How crystals with the zinc-blende structure compare in volume per atom, band gap and density

Calculations with PW91 in Quantum ESPRESSO supply the volume per atom, band gap and density of 8 crystals with the zinc-blende structure, which the following table sets side by side. The mean atomic mass is simple arithmetic on the formula, not an output of the calculations.

| crystal | volume per atom (Å³) | mean atomic mass (u) | band gap (eV) | density (g/cm³) |
|---|---|---|---|---|
| NbN | 13.508 | 53.46 | 0.00 | 6.571 |
| CdSe | 29.530 | 95.69 | 0.47 | 5.381 |
| ZnO | 12.311 | 40.69 | 0.70 | 5.488 |
| CdS | 26.055 | 72.23 | 0.97 | 4.604 |
| ZnTe | 29.348 | 96.49 | 1.05 | 5.460 |
| ZnSe | 23.398 | 72.18 | 1.14 | 5.122 |
| ZnS | 20.175 | 48.72 | 1.97 | 4.010 |
| BN | 5.950 | 12.41 | 4.51 | 3.463 |

Crystals with a higher density mostly have a smaller band gap. The trend does not hold for ZnO and CdSe. The density of ZnO (5.488 g/cm³) exceeds that of CdSe (5.381 g/cm³), while the band gap of ZnO (0.70 eV) is larger than the 0.47 eV of CdSe.

BN has the largest band gap in the table, 4.51 eV, while NbN has the smallest, 0.00 eV. The series ZnO 0.70 eV, ZnS 1.97 eV, ZnSe 1.14 eV, ZnTe 1.05 eV shows no steady trend in the band gap down the group.